# Calculated elastic constant C11, bulk modulus, formation energy and shear modulus for crystals that contain molybdenum

For 8 crystals that contain molybdenum I calculated the elastic constant C11, bulk modulus, formation energy and shear modulus with PET-OMAD-S, using UPET 0.3.1. The results are in the table below.

```
crystal            C11 (GPa)  bulk modulus (GPa)  formation energy (eV/atom)  shear modulus (GPa)
Mo2SbAs (P-6m2)       222.60                 167                      −0.055                 85.6
Pd8Mo (I4/mmm)        317.52                 207                      −0.120                 71.8
InMo6As (Pm-3)        442.82                 234                       0.026                117.2
TiPtMo6 (Pm-3)        435.87                 244                      −0.102                104.7
PtIrMo6 (Pm-3)        475.64                 274                      −0.104                 96.4
ZrHfMo4N6 (P312)      462.53                 307                      −0.925                179.1
RuMoN2 (P6_3/mmc)     458.46                 321                      −0.129                103.3
ZrW2MoN4 (P3m1)       527.36                 323                      −0.718                213.2
```

I see a general tendency for a higher bulk modulus to go with a higher shear modulus. One exception is PtIrMo6: its bulk modulus is higher than that of InMo6As (274 GPa against 234 GPa), yet its shear modulus is lower (96.4 GPa against 117.2 GPa). The highest shear modulus in the table belongs to ZrW2MoN4 (213.2 GPa), the lowest to Pd8Mo (71.8 GPa). For the crystals that contain nitrogen, 3 in all, the shear modulus averages 165.2 GPa. For the remaining ones it averages 95.1 GPa.